**Calculated mean nearest-neighbour distance and formation energy of crystals of three elements**

The following table lists 8 crystals of three elements together with their mean nearest-neighbour distance and formation energy, values that were obtained from PBE calculations carried out in the unnamed plane-wave code. The mean atomic mass listed in the table is not a result of the calculations but follows directly from the chemical formula.

| crystal | mean nearest-neighbour distance (Å) | mean atomic mass (u) | formation energy (eV/atom) |
|---|---|---|---|
| SiGeO4 (P2_1) | 1.673 | 27.5 | -2.18 |
| Mg4Ta2O9 (P-3c1) | 1.980 | 40.2 | -2.82 |
| Al2CoNi (P4/mmm) | 2.485 | 42.9 | -0.62 |
| Mg5TeSe4 (I-4m2) | 2.625 | 56.5 | -1.17 |
| Y2Ga8Co (P4/mmm) | 2.764 | 72.2 | -0.49 |
| InTlP2 (R3m) | 2.598 | 95.3 | -0.02 |
| Ta2SiC (P4/mmm) | 2.415 | 100.5 | 0.09 |
| Pb2SeS (P4mm) | 2.951 | 131.4 | -0.55 |

Within this set, Pb2SeS has the largest mean nearest-neighbour distance, at 2.951 Å, whereas SiGeO4 has the smallest mean nearest-neighbour distance, at 1.673 Å. There is a general tendency for the mean nearest-neighbour distance to increase along with the mean atomic mass: a higher mean atomic mass usually goes together with a larger mean nearest-neighbour distance. Ta2SiC runs against this tendency: its mean atomic mass of 100.5 u is higher than that of Mg5TeSe4 (56.5 u), yet its mean nearest-neighbour distance, 2.415 Å, is smaller than the 2.625 Å found for Mg5TeSe4.